**Results for crystals that contain beryllium: lattice thermal conductivity at 300 K and formation energy**

Listed below are the lattice thermal conductivity at 300 K and formation energy of 8 crystals that contain beryllium, as calculated with PBEsol in GPAW.

| crystal | lattice thermal conductivity at 300 K (W/(m K)) | formation energy (eV/atom) |
|---|---|---|
| ZnBeS2 (P-4m2) | 31.2 | -0.94 |
| ZnBe3Se4 (P-43m) | 29.0 | -0.75 |
| Zn3BeSe4 (P-43m) | 16.5 | -0.69 |
| LiBeP (P4/nmm) | 10.4 | -0.60 |
| LiBeAs (P4/nmm) | 10.1 | -0.49 |
| LiBeSb (P6_3mc) | 11.2 | -0.28 |
| NaBeSb (P6_3/mmc) | 6.5 | -0.18 |
| NaBeBi (P6_3/mmc) | 4.7 | -0.01 |

The formation energy is highest for NaBeBi (-0.01 eV/atom) and lowest for ZnBeS2 (-0.94 eV/atom). On the whole, a higher formation energy tends to come with a lower lattice thermal conductivity at 300 K. This does not hold for LiBeSb and LiBeP. The formation energy of LiBeSb is higher (-0.28 eV/atom against -0.60 eV/atom), but its lattice thermal conductivity at 300 K of 11.2 W/(m K) is higher than the 10.4 W/(m K) of LiBeP. Averaged over the 3 crystals that contain zinc, the formation energy is -0.79 eV/atom. For the remaining crystals the mean is -0.31 eV/atom.